### Crystals that contain silver: density of states near the Fermi level and mean nearest-neighbour distance

This brief covers 7 crystals that contain silver. Their density of states near the Fermi level and mean nearest-neighbour distance, as listed in the table, were calculated with AM05 in SIESTA. The values of mean atomic mass derive from the composition, not from the calculations.

| crystal | structure | DOS within 0.2 eV of the Fermi level (states/eV per atom) | mean atomic mass (u) | mean nearest-neighbour distance (Å) |
|---|---|---|---|---|
| LaAl3Ag | I4mm | 0.27 | 66 | 2.6895 |
| MgAg | R-3m | 0.31 | 66 | 2.9043 |
| Ti2Ag | I4/mmm | 0.69 | 68 | 2.8096 |
| LiAg2Ge | Heusler | 0.24 | 74 | 2.7357 |
| NaAg2 | P6/mmm | 0.26 | 80 | 2.8049 |
| MgAg3 | Cu3Au type | 0.28 | 87 | 2.9014 |
| In2Ag2Bi | Cm | 0.40 | 131 | 3.0024 |

The largest mean nearest-neighbour distance in the table belongs to In2Ag2Bi (3.0024 Å). The smallest belongs to LaAl3Ag (2.6895 Å). As a rule, though not without exception, the crystals with a larger mean nearest-neighbour distance also show a higher density of states near the Fermi level. The tendency does not hold for MgAg compared with Ti2Ag. Although the mean nearest-neighbour distance of MgAg is larger, 2.9043 Å as opposed to 2.8096 Å, its density of states near the Fermi level of 0.31 states/eV per atom is lower than the 0.69 states/eV per atom of Ti2Ag. Ti2Ag (mean nearest-neighbour distance 2.8096 Å, density of states near the Fermi level 0.69 states/eV per atom) and NaAg2 (mean nearest-neighbour distance 2.8049 Å, density of states near the Fermi level 0.26 states/eV per atom) are nearly matched in the first property and distinct in the second.